## Calculated shear modulus and Fermi velocity of crystals with the rock-salt structure

Shear modulus and Fermi velocity, calculated with PBE in SIESTA 5.4.2, for 11 crystals with the rock-salt structure. Values are below.

```
crystal,shear modulus (GPa),mean Fermi velocity (×10⁵ m/s)
TaC,220.48,9.5
VC,213.14,4.7
ZrC,162.31,5.6
MoC,159.99,5.7
TiP,81.87,5.1
ZrP,80.65,7.7
ZrAs,62.68,7.2
TiAs,61.14,4.2
LaSe,33.70,6.7
YBi,31.16,7.2
GaAs,25.85,9.1
```

TaC has the highest Fermi velocity in the table, 9.5 ×10⁵ m/s. TiAs has the lowest, 4.2 ×10⁵ m/s. Checked shear modulus against Fermi velocity. No clear relation in this set.